Maximum gap near the Fermi level and defect formation energy of tellurium vacancies in crystals that contain tellurium

Below you will find 18 tellurium vacancies in crystals that contain tellurium, together with their maximum gap near the Fermi level and defect formation energy. These numbers were calculated using VASP 6.6.1 and r2SCAN.

| crystal | crystal structure | defect | max. gap near the Fermi level (eV) | defect formation energy (eV) |
|---|---|---|---|---|
| Sb4Te3Se3 | C2/m | Te vacancy (3-fold site), cell of 29 atoms | 0.61 | 1.2 |
| BiSbTe2Se | – | Te vacancy (site 4 of 4), sheet, cell of 19 atoms | 0.44 | 1.3 |
| InBi2SbTe6 | – | Te vacancy (next to 2 Bi and 1 In), sheet, cell of 19 atoms | 0.47 | 1.4 |
| Bi2Sb4Te9 | – | Te vacancy (site 8 of 9), sheet, cell of 29 atoms | 0.76 | 1.4 |
| Bi5SbTe9 | – | Te vacancy (site 7 of 9), sheet, cell of 29 atoms | 0.84 | 1.6 |
| HgTe | wurtzite | Te vacancy, cell of 35 atoms | 0.24 | 1.7 |
| In4Te5S | Cm | Te vacancy (site 2 of 3), cell of 29 atoms | 0.80 | 1.8 |
| Na4Ag4Te2SeS | I4mm | Te vacancy, cell of 23 atoms | 0.91 | 2.2 |
| Zn4Cd2Te3S3 | Cm | Te vacancy (site 1 of 3), cell of 35 atoms | 1.50 | 2.8 |
| ZnCd4Te5 | R3m | Te vacancy (site 2 of 5), cell of 29 atoms | 1.13 | 2.8 |
| MgZn5Te3S3 | Pm | Te vacancy (site 2 of 3), cell of 23 atoms | 1.57 | 3.1 |
| ZnCdTe2 | P3m1 | Te vacancy (next to 1 Cd and 3 Zn), cell of 35 atoms | 1.16 | 3.2 |
| Zn5CdTe6 | Cm | Te vacancy (site 1 of 6), cell of 23 atoms | 1.54 | 3.4 |
| Zn3Te2Se | P3m1 | Te vacancy (site 3 of 4), cell of 35 atoms | 1.04 | 3.4 |
| Mg2Zn4Te5Se | P3m1 | Te vacancy (site 4 of 5), cell of 35 atoms | 1.41 | 3.5 |
| Mg2ZnTe2S | P3m1 | Te vacancy (next to 4 Mg), cell of 23 atoms | 0.74 | 3.7 |
| Cs2MnTe2 | Ibam | Te vacancy, cell of 29 atoms | 1.40 | 3.8 |
| MgZnCdTe3 | P3m1 | Te vacancy (next to 4 Mg), cell of 47 atoms | 1.33 | 4.0 |

As a rule, crystals with a higher defect formation energy also have a larger maximum gap near the Fermi level, though there are exceptions. Not every pair follows this. The maximum gap near the Fermi level of the Te vacancy in Mg2ZnTe2S (0.74 eV) is smaller than that of the Te vacancy in Zn4Cd2Te3S3 (1.50 eV), even though the Te vacancy in Mg2ZnTe2S has a higher defect formation energy, 3.7 eV against 2.8 eV. Of the crystals in the table, the Te vacancy in MgZn5Te3S3 has the largest maximum gap near the Fermi level, at 1.57 eV, and the Te vacancy in HgTe has the smallest, at 0.24 eV. All defects here are neutral. Their energies refer to atoms exchanged with the pure elements.